Let's look at 6 crystals of space group R-3m that contain oxygen. We use VASP with PBE+D3(BJ) to calculate their density, mean nearest-neighbour distance and net spin moment per atom, and the table sums them up. Unlike the other columns, the mean atomic mass follows from the formula rather than from the calculations.

| crystal | density (g/cm³) | mean nearest-neighbour distance (Å) | net moment per atom (μB) | mean atomic mass (u) |
|---|---|---|---|---|
| VAuO2 | 8.73 | 2.15 | 0.253 | 70 |
| CoNiO4 | 4.95 | 1.88 | 0.163 | 30 |
| CrCo3O8 | 4.84 | 1.88 | 0.256 | 30 |
| FeNiO4 | 4.79 | 1.89 | 0.333 | 30 |
| Mn3CrO8 | 4.39 | 1.91 | 0.917 | 29 |
| VMn3O8 | 4.35 | 1.92 | 0.832 | 29 |

The net spin moment per atom runs from 0.163 μB for CoNiO4 up to 0.917 μB for Mn3CrO8. Density and net spin moment per atom tend to pull in opposite directions here: a higher density usually comes with a smaller net spin moment per atom. Not every pair follows it. VAuO2 has a density of 8.73 g/cm³ and CoNiO4 one of 4.95 g/cm³, but the net spin moment per atom of VAuO2 is 0.253 μB, which is larger than the 0.163 μB of CoNiO4.